The table covers 14 crystals of space group Cmcm. Their volume per atom and density were not measured but calculated, using PET-MAD-S 1.6 as implemented in UPET 0.3.1. Unlike the other columns, the mean atomic mass came directly from the formula of each crystal.

```
crystal,mean atomic mass (u),volume per atom (Å³),density (g/cm³)
NiB,34.75,7.886,7.3
Ti3TaZn2Si2,63.94,14.897,7.1
Hf3Co2Si3,92.20,14.934,10.3
YRe2SiC,100.28,15.477,10.8
Zn2InN,64.90,16.047,6.7
InCuAu,125.11,17.094,12.2
Hf3AlC,114.89,17.233,11.1
ZrGe2,78.83,18.327,7.1
Ag2S,82.60,20.304,6.8
YSi,58.50,21.745,4.5
Ca2InN,52.25,21.971,3.9
K2CuAs,54.17,27.748,3.2
NaBBr4,58.90,30.943,3.2
InI,120.86,37.172,5.4
```

Where the volume per atom was larger, the density was mostly lower. Hf3AlC and Ti3TaZn2Si2 did not fit this. The volume per atom of Hf3AlC was larger (17.233 Å³ against 14.897 Å³), but its density, 11.1 g/cm³, was higher than the 7.1 g/cm³ of Ti3TaZn2Si2. Although the atoms of Hf3AlC take up more room than those of Ti3TaZn2Si2, Hf3AlC has the higher density. This is because its mean atomic mass, 114.89 u, exceeds that of Ti3TaZn2Si2, 63.94 u, by enough to outweigh the larger volume.